## Comparing effective electron mass, band gap and effective hole mass in crystals that contain cadmium

We calculated the effective electron mass, band gap and effective hole mass of 10 crystals that contain cadmium with PBE+D3(BJ), using VASP 6.6.1. The results are shown in the table below.

| crystal | electron mass (mₑ) | band gap (eV) | hole mass (mₑ) |
|---|---|---|---|
| Zn2CdHgS4 (P3m1) | 0.1 | 0.78 | 0.357 |
| ZnCdHg2I8 (I-42m) | 0.2 | 1.51 | 0.558 |
| CdPtH6 (R-3m) | 0.3 | 2.86 | 1.138 |
| ZnCd3Se4 (I-42m) | 0.1 | 0.68 | 0.226 |
| Cd3Bi2S2Cl8 (C2/m) | 0.8 | 2.74 | 1.765 |
| CdSbSe3 (C2/m) | 0.1 | 0.43 | 0.293 |
| Cd3Br2Cl4 (P-1) | 0.3 | 2.95 | 1.226 |
| CdHg3Br8 (P-42m) | 0.3 | 1.49 | 0.657 |
| ZnCdSeS (P3m1) | 0.1 | 0.63 | 0.266 |
| CdH2O2 (P-3m1) | 0.3 | 1.66 | 1.178 |

Among these crystals, the band gap is largest for Cd3Br2Cl4, where it reaches 2.95 eV. It is smallest for CdSbSe3, at 0.43 eV. In this table, a larger effective hole mass mostly comes with a larger band gap. We should read this as a tendency, since not every pair of crystals follows it.

One exception is given by CdSbSe3 and ZnCd3Se4, with values of effective hole mass of 0.293 mₑ and 0.226 mₑ and values of band gap of 0.43 eV and 0.68 eV. Here the crystal with the larger effective hole mass, CdSbSe3, has the smaller band gap. We can split the table into two groups. The 3 crystals that contain selenium have an average band gap of 0.58 eV, and the other crystals average 2.00 eV.